**Table of maximum shift of a host atom, density of states near the Fermi level and outward shift of the neighbours for point defects in crystals that contain tungsten**

The table lists the calculated maximum shift of a host atom, density of states near the Fermi level and outward shift of the neighbours of 11 point defects in crystals that contain tungsten, obtained with r2SCAN+rVV10 in the unnamed code.

```
crystal	crystal structure	defect	max. shift of a host atom (Å)	DOS within 0.4 eV of the Fermi level (states/eV per atom)	mean outward shift of neighbours (Å)
TaWSe2S2	P3m1	W-on-Se antisite (next to 3 W), cell of 24 atoms	0.2	0.5	-0.179
NbWSe4	P-6m2	Se-on-W antisite, −2.4% biaxial strain in the (0001) plane, cell of 24 atoms	0.2	0.5	0.098
NbW2MoS8	P-6m2	S-on-W antisite, cell of 36 atoms	0.2	0.3	0.095
TaW3Te4Se4	P3m1	Te-on-Se antisite (site 1 of 4), cell of 36 atoms	0.1	0.2	0.108
WMoC	P2_12_12	C vacancy (next to 4 Mo and 2 W), cell of 23 atoms	0.1	0.5	-0.054
ZrHfTi2W8	P3m1	W-on-Ti antisite (next to 3 Ti, 12 W and 1 Zr), cell of 36 atoms	0.0	0.5	-0.004
NbWSe3S	Pmm2	W-on-Nb antisite (next to 6 Se), cell of 24 atoms	0.1	0.3	-0.039
W2Mo2Te7Se	Pm	W vacancy (next to 2 Se, 4 Te and 2 W), cell of 23 atoms	0.6	0.4	0.052
TaWMo2S8	Pmm2	W-on-S antisite (next to 1 Mo and 2 W), cell of 24 atoms	0.3	0.2	-0.223
WMo7N8	Pmm2	Mo vacancy (site 5 of 5), cell of 31 atoms	0.1	0.4	-0.001
NbW3Se8	P-6m2	W vacancy (site 2 of 2), cell of 35 atoms	0.1	0.4	0.031
```

Among these crystals, the Te-on-Se antisite in TaW3Te4Se4 has the largest outward shift of the neighbours, at 0.108 Å, and the W-on-S antisite in TaWMo2S8 the smallest outward shift of the neighbours, at −0.223 Å. For these crystals, outward shift of the neighbours and density of states near the Fermi level are not clearly related. Crystals that contain tantalum (3 in the table) average −0.098 Å in outward shift of the neighbours, the others 0.022 Å.